# Computed maximum zone-centre phonon frequency without LO shift, minimum optical phonon frequency and band gap for crystals of space group P4/nmm that contain chlorine

Calculations with r2SCAN, performed in VASP, provide the maximum zone-centre phonon frequency without LO shift, minimum optical phonon frequency and band gap of the 8 crystals of space group P4/nmm that contain chlorine shown below.

<table>
<tr><th>crystal</th><th>max. phonon at Γ, no LO shift (cm⁻¹)</th><th>min. optical phonon at Γ (cm⁻¹)</th><th>band gap (eV)</th></tr>
<tr><td>SnClF</td><td>289.85</td><td>−88.2</td><td>2.69</td></tr>
<tr><td>PbClF</td><td>294.86</td><td>45.5</td><td>3.92</td></tr>
<tr><td>CaClF</td><td>350.84</td><td>147.1</td><td>6.30</td></tr>
<tr><td>LaTeCl</td><td>235.62</td><td>62.7</td><td>0.98</td></tr>
<tr><td>LaClO</td><td>464.52</td><td>116.6</td><td>4.59</td></tr>
<tr><td>BaClF</td><td>285.91</td><td>82.5</td><td>5.95</td></tr>
<tr><td>LaSCl</td><td>288.51</td><td>−49.0</td><td>3.20</td></tr>
<tr><td>SrClF</td><td>315.32</td><td>108.2</td><td>6.51</td></tr>
</table>

As a rule, though with some exceptions, the band gap is larger for crystals whose minimum optical phonon frequency is higher. Compared with LaSCl, LaTeCl has a higher minimum optical phonon frequency (62.7 cm⁻¹ versus −49.0 cm⁻¹) but a smaller band gap (0.98 eV versus 3.20 eV), contrary to the general pattern. The largest band gap belongs to SrClF (6.51 eV), the smallest to LaTeCl (0.98 eV).

By convention, imaginary phonon frequencies are listed in the table as negative numbers. A structure with such a frequency is not stable in this form.